# Data on crystals of three elements: degree of spin polarisation near the Fermi level and net spin moment per atom

The values in this table are calculated degree of spin polarisation near the Fermi level and net spin moment per atom for 12 crystals of three elements, obtained with vdW-DF-C09 as implemented in SIESTA 5.4.2. Structures used here come from an earlier relaxation with PBE. Unlike the other columns, the mean atomic mass follows directly from each formula.

```
crystal,structure,mean atomic mass (u),degree of spin polarisation (%),net moment per atom (μB)
CoPdPt,I4mm,120.1,64.1,0.865
Co2Cu4Ag,C2/m,68.6,64.5,0.463
MgMnGe,P4/nmm,50.6,25.3,0.676
LiFeAs,P4/nmm,45.9,41.6,0.100
NbRuO4,Cmmm,43.0,39.0,0.137
Rb2RuF6,P-3m1,42.9,100.0,0.222
HfV2O6,C222,41.8,90.5,0.222
NbVO4,Cmmm,34.6,83.8,0.311
FeNiB2,I-4m2,34.0,45.2,0.250
TiFeO3,R-3,30.3,100.0,0.800
Mg3CuO4,C2/m,25.1,96.7,0.122
MnNiH4,Cmmm,19.6,13.5,0.550
```

CoPdPt and Co2Cu4Ag have nearly the same degree of spin polarisation near the Fermi level, 64.1 % and 64.5 %, but clearly different mean atomic masses, 120.1 u and 68.6 u. Here the mean atomic mass shows no consistent relation to the degree of spin polarisation near the Fermi level.